Band gap and ionisation energy of single layers

The band gap and ionisation energy shown below were computed for 10 single layers using PBEsol in PySCF 2.15.1. All calculations start from crystal structures that were first relaxed with PBE+D3(BJ).

```
crystal  band gap (eV)  ionisation energy (eV)
MoTe2             1.19                   4.030
WSe2              1.64                   5.071
BiSbTe3           0.81                   5.143
WMoSe4            1.54                   5.258
HfSe2             0.48                   5.585
WS2               1.97                   5.622
As2S3             1.96                   5.861
MoS2              1.81                   5.991
PtS2              1.81                   6.183
HfTiS4            0.35                   6.236
```

Among these crystals, WS2 has the largest band gap, at 1.97 eV, while HfTiS4 has the smallest, at 0.35 eV. The ionisation energy does not follow the band gap in any recognizable way across these crystals.